Density of states near the Fermi level, formation energy and density of crystals of two elements

The table below collects the density of states near the Fermi level, formation energy and density for 18 crystals of two elements, computed with r2SCAN in the unnamed plane-wave code.

```
crystal,DOS within 0.2 eV of the Fermi level (states/eV per atom),formation energy (eV/atom),density (g/cm³)
VSi3 (I4/mmm),0.7,0.188,4.437
Ti2Ge (P-62m),0.6,-0.682,5.736
YGe (Cmcm),0.5,-0.996,5.900
GaSe (I4/mmm),0.1,-0.429,6.038
GeTe (NiAs type),0.1,0.068,6.097
Cr2N (P-31m),1.0,-0.252,6.899
FeTe (NiAs type),0.9,0.106,7.620
In2Ag (I4/mcm),0.4,-0.036,8.323
Ti2Ta (Cmcm),1.2,0.089,8.716
In2Rh (P4/mmm),0.5,-0.422,8.719
Nb3In (Pm-3n),1.5,-0.052,8.732
NiCu3 (I4/mmm),0.4,0.029,9.303
VMo7 (P4/mmm),0.5,-0.062,9.783
CdAg2 (R-3m),0.3,-0.016,9.933
Ga3Pt (Pm-3n),0.4,-0.244,10.727
AlAu5 (P-62m),0.3,-0.137,16.451
VIr3 (Cu3Au type),0.5,-0.530,18.849
TaW6 (Fmmm),0.4,-0.035,18.870
```

Here the formation energy doesn't say much about the density of states near the Fermi level, and the two don't line up in any clear way. Split the table into the 3 crystals that contain germanium and the others, and the mean formation energy is −0.537 eV/atom for the first group and −0.120 eV/atom for the second.